Calculated mean nearest-neighbour distance and formation energy of crystals of space group Pm

For 19 crystals of space group Pm, the mean nearest-neighbour distance and formation energy listed here come from calculations with r2SCAN, carried out in VASP 6.6.1.

| crystal | mean nearest-neighbour distance (Å) | formation energy (eV/atom) |
|---|---|---|
| Si7C | 2.14 | 0.169 |
| In4PN3 | 2.21 | −0.064 |
| CuAg3P4Se4 | 2.28 | −0.100 |
| AlIn2AsN4 | 1.95 | −0.186 |
| Fe2TeSe3 | 2.39 | −0.222 |
| Ni3RuSiGe3 | 2.35 | −0.340 |
| Ga6As4PN | 2.27 | −0.376 |
| TaNbSe5 | 2.51 | −0.497 |
| Zn7HgTe7Se | 2.62 | −0.524 |
| Al4In2As5P | 2.46 | −0.546 |
| NiPd3Ir2Si3 | 2.37 | −0.577 |
| Pb8Te3SeS4 | 3.06 | −0.592 |
| Zr2TiWSi4 | 2.53 | −0.620 |
| Bi4Se4IBr3 | 2.85 | −0.653 |
| Zr3VRuMoSi3 | 2.60 | −0.814 |
| Zr3TiSi4 | 2.57 | −0.914 |
| IrRu2MoO8 | 1.94 | −1.386 |
| CdCu4HgSi2O8 | 1.80 | −1.447 |
| LaLuSc2O6 | 2.13 | −3.723 |

- Of all the crystals listed, Pb8Te3SeS4 has the largest mean nearest-neighbour distance, namely 3.06 Å, and CdCu4HgSi2O8 the smallest, namely 1.80 Å.
- Knowing the mean nearest-neighbour distance of a crystal here says little about its formation energy, as the two do not follow each other in any clear way.
- With a mean nearest-neighbour distance of 2.14 Å for Si7C and 2.13 Å for LaLuSc2O6, the two crystals are nearly matched, but their formation energy is not, at 0.169 eV/atom and −3.723 eV/atom.